### Table of ionisation energy, minimum direct gap and electron affinity: films with (010) faces

This page collects calculated values of ionisation energy, minimum direct gap and electron affinity for 13 films with (010) faces. All calculations were carried out in SIESTA 5.4.2 with LDA. The geometries were taken from an earlier relaxation performed with PBE.

```
crystal         crystal structure              film  ionisation energy (eV)  minimum direct gap (eV)  electron affinity (eV)
Cs3ClO(010)                  Pnma             6.7 Å                     1.7                     1.35                   0.368
SrMgF4(010)                Cmc2_1             7.4 Å                     8.1                     6.25                   1.858
Ca4AsPI2(010)                C2/m             6.5 Å                     3.3                     0.66                   2.653
Y2O3(010)                    Pbcn             5.8 Å                     5.5                     2.82                   2.779
ZrO2(010)                  Pca2_1            15.3 Å                     7.1                     3.24                   3.968
Si7Ge(010)                   Cmm2  19.0 Å, H-capped                     4.5                     0.52                   4.154
Ga3SbAs2(010)                Imm2            12.6 Å                     4.7                     0.52                   4.232
AlGaInAs3(010)               Imm2            10.4 Å                     5.1                     0.92                   4.310
Al6SbAs4P(010)                 Cm            12.3 Å                     5.3                     1.26                   4.424
GaIn5As6(010)                  Cm            13.0 Å                     5.0                     0.44                   4.542
Li2TaNbO6(010)               Amm2            13.3 Å                     7.9                     3.14                   4.725
Si2GeN4(010)               P2_1/m             6.0 Å                     6.3                     1.46                   4.870
Ge2SiN4(010)               P2_1/m             7.6 Å                     6.0                     0.82                   5.172
```

Of all entries, SrMgF4(010) shows the largest minimum direct gap (6.25 eV). At the other end stands GaIn5As6(010), with 0.44 eV. There is a general tendency for the ionisation energy to increase along with the minimum direct gap, with some departures from it. A case that does not fit is the comparison of Cs3ClO(010) (minimum direct gap 1.35 eV, ionisation energy 1.7 eV) with GaIn5As6(010) (minimum direct gap 0.44 eV, ionisation energy 5.0 eV), where the larger minimum direct gap is accompanied by a lower ionisation energy. Averaged over the 5 crystals that contain arsenic, the minimum direct gap is 0.76 eV. The remaining crystals average 2.45 eV.